For 7 crystals that contain rubidium, the density, volume per atom and band gap were calculated with PBEsol, using VASP, and the results are collected in the following table.

```
crystal       structure  density (g/cm³)  volume per atom (Å³)  band gap (eV)
RbBiO2             R-3m              7.4                 18.30            0.8
RbLaTiNbO6        F-43m              6.1                 12.50            0.0
RbHfCu3Se4        P-43m              5.4                 26.54            0.9
RbK2Ti3P3Br6      P-62m              3.5                 28.12            0.0
Rb2LiInCl6         R-3m              3.2                 26.15            3.3
RbGeCl3          P2_1/m              2.9                 30.17            3.5
Rb2Li2AsBr          R3m              2.6                 36.59            0.2
```

The density ranges from 2.6 g/cm³ for Rb2Li2AsBr to 7.4 g/cm³ for RbBiO2. The table shows a broad inverse tendency: where the volume per atom is larger, the density is usually lower. RbBiO2 departs from this tendency. Its volume per atom is larger than that of RbLaTiNbO6 (18.30 Å³ against 12.50 Å³), yet its density is higher (7.4 g/cm³ against 6.1 g/cm³). Although RbBiO2 has the larger volume per atom, it is the denser of the two, because its atoms are heavier on average: 81.6 u against 46.1 u for RbLaTiNbO6. Since density is the mean atomic mass divided by the volume per atom, this accounts for the difference entirely. For RbHfCu3Se4 and Rb2LiInCl6 the volume per atom is practically the same (26.54 Å³ and 26.15 Å³), whereas the density is not (5.4 g/cm³ and 3.2 g/cm³).